### Computed formation energy and density for a set of crystals that contain oxygen

The table below lists the formation energy and density of 14 crystals that contain oxygen. All values were calculated with r2SCAN in the unnamed code.

| crystal | formation energy (eV/atom) | density (g/cm³) |
|---|---|---|
| BaHf2PbO6 (I4mm) | −3.20 | 9.15 |
| TaAlO4 (P2/c) | −3.20 | 7.50 |
| TaAlO4 (I4_1/amd) | −3.11 | 7.12 |
| Ba2TaInO6 (P4/mmm) | −2.91 | 7.67 |
| LuGaO3 (R3) | −2.80 | 8.18 |
| Ba6AlGaO10 (I-42m) | −2.67 | 5.85 |
| Ca2Ga2O5 (Ima2) | −2.63 | 4.58 |
| ScBiO3 (R32) | −2.45 | 7.17 |
| BaNaZrBiO6 (F-43m) | −2.40 | 6.41 |
| LaZnPO (P4/nmm) | −2.09 | 5.75 |
| NbSbO4 (Cmmm) | −2.05 | 5.76 |
| Cs12Br5Cl3O2 (R32) | −1.90 | 3.85 |
| BiIO (Pnma) | −1.04 | 7.31 |
| Y6Al2O (Fm-3m) | −0.89 | 4.58 |

The density and the formation energy mostly move in opposite directions. A crystal with a higher density usually has a lower formation energy. Compare BiIO and Ca2Ga2O5: the density is higher for BiIO (7.31 g/cm³ as opposed to 4.58 g/cm³), yet the formation energy of BiIO is higher, at −1.04 eV/atom against −2.63 eV/atom.

At the upper end of the density values is BaHf2PbO6, with 9.15 g/cm³. At the lower end is Cs12Br5Cl3O2, with 3.85 g/cm³. The density of ScBiO3 (7.17 g/cm³) is close to that of BiIO (7.31 g/cm³), but the formation energy is clearly different, at −2.45 eV/atom against −1.04 eV/atom.